## Computed band gaps across crystals that contain gallium

Calculations with GLLB-SC in GPAW provided the band gaps of 10 crystals that contain gallium, which are summarized in the table below. Before these calculations, all structures were relaxed with PBE. Note on the table: the mean atomic mass follows from the formula and is not an output of the calculations.

<table>
<tr><th>crystal</th><th>structure</th><th>band gap (eV)</th><th>mean atomic mass (u)</th></tr>
<tr><td>ScAlGa2O6</td><td>Cm</td><td>5.08</td><td>31</td></tr>
<tr><td>Ga3AlN4</td><td>P3m1</td><td>3.52</td><td>37</td></tr>
<tr><td>AlGaIn2P4</td><td>Pmm2</td><td>2.18</td><td>56</td></tr>
<tr><td>Ga5InN6</td><td>Cm</td><td>2.08</td><td>46</td></tr>
<tr><td>AlGa5As3P3</td><td>Pm</td><td>1.73</td><td>58</td></tr>
<tr><td>Y2GaInN4</td><td>P-42m</td><td>1.63</td><td>52</td></tr>
<tr><td>Ga2AsP</td><td>Pmc2_1</td><td>1.55</td><td>61</td></tr>
<tr><td>AlGa2InAs2P2</td><td>Pm</td><td>1.31</td><td>62</td></tr>
<tr><td>Al3GaSb4</td><td>P-43m</td><td>0.78</td><td>80</td></tr>
<tr><td>AlGaIn2As4</td><td>Pmm2</td><td>0.54</td><td>78</td></tr>
</table>

Of all entries, AlGaIn2As4 shows the smallest band gap, 0.54 eV, and ScAlGa2O6 the largest, 5.08 eV. When the crystals are compared pairwise, the one with the larger band gap mostly has the lower mean atomic mass. Against this trend, AlGaIn2P4 has a larger band gap than Ga5InN6 (2.18 eV versus 2.08 eV), and still the mean atomic mass of AlGaIn2P4 is higher: 56 u against 46 u. The mean band gap is 2.54 eV for the crystals outside the group of 4 that contain arsenic, and 1.28 eV within that group.